For 7 crystals that contain aluminium we give the maximum zone-centre phonon frequency without LO shift and mean nearest-neighbour distance. All values were computed with MACE-MPA-0 using MACE.

| crystal | structure | max. phonon at Γ, no LO shift (cm⁻¹) | mean nearest-neighbour distance (Å) |
|---|---|---|---|
| NbAl8CuRh2 | Cmmm | 394.6 | 2.564 |
| Al4B4As3N5 | P3m1 | 1058.3 | 1.809 |
| Ba2Al2HgO6 | R-3m | 821.9 | 1.965 |
| ScAlO3 | Cc | 756.2 | 1.822 |
| AlIn2Sb2N | P3m1 | 649.7 | 2.395 |
| AlIn5SbAs5 | Pm | 328.4 | 2.625 |
| KAlGeO4 | P31c | 965.8 | 1.938 |

There is a general tendency for the mean nearest-neighbour distance to decrease as the maximum zone-centre phonon frequency without LO shift increases. The tendency does not hold for Ba2Al2HgO6 and ScAlO3. Although Ba2Al2HgO6 has the higher maximum zone-centre phonon frequency without LO shift of the two (821.9 cm⁻¹, 756.2 cm⁻¹), its mean nearest-neighbour distance of 1.965 Å is larger than the 1.822 Å of ScAlO3. The maximum zone-centre phonon frequency without LO shift ranges from 328.4 cm⁻¹ for AlIn5SbAs5 to 1058.3 cm⁻¹ for Al4B4As3N5. Splitting the table, the 3 crystals that contain oxygen average 848.0 cm⁻¹ in maximum zone-centre phonon frequency without LO shift, while the others average 607.8 cm⁻¹.